Computed work function and surface energy for films with (110) faces that contain gold

Below: work function and surface energy for 10 films with (110) faces that contain gold, as calculated with PBE in CP2K.

```
crystal        crystal structure    film  work function (eV)  surface energy (J/m²)
In4Au(110)                  Ccce   8.6 Å               3.964                  0.458
YAuPb(110)          half-Heusler   7.1 Å               4.035                  1.032
AuSn4(110)                  Ccce  11.6 Å               4.206                  0.427
InAuSn(110)                 I4mm  11.6 Å               4.321                  0.264
Li2Au5(110)                 C2/m   8.0 Å               4.518                  0.971
Al2Au(110)          antifluorite  10.7 Å               4.655                  1.191
InAuPdPt(110)               Pmm2   7.1 Å               4.873                  0.874
AuPd(110)                 P4/nmm   6.1 Å               5.182                  1.306
Ni2AuIr(110)                Pmmm   8.7 Å               5.250                  1.596
AuPt(110)                 P4/mmm  12.1 Å               5.585                  1.418
```

The table showed a tendency for the surface energy to be higher in crystals whose work function was larger. InAuSn(110) and In4Au(110) were one exception. Although InAuSn(110) had the larger work function (4.321 eV, against 3.964 eV for In4Au(110)), its surface energy of 0.264 J/m² was lower than the 0.458 J/m² of In4Au(110). The comparison of InAuPdPt(110) with YAuPb(110) likewise gave an exception. With 4.873 eV, InAuPdPt(110) had the larger work function (4.035 eV for YAuPb(110)), but its surface energy (0.874 J/m²) was lower than that of YAuPb(110) (1.032 J/m²). The largest work function in the table was found for AuPt(110), at 5.585 eV. The smallest work function was that of In4Au(110), at 3.964 eV.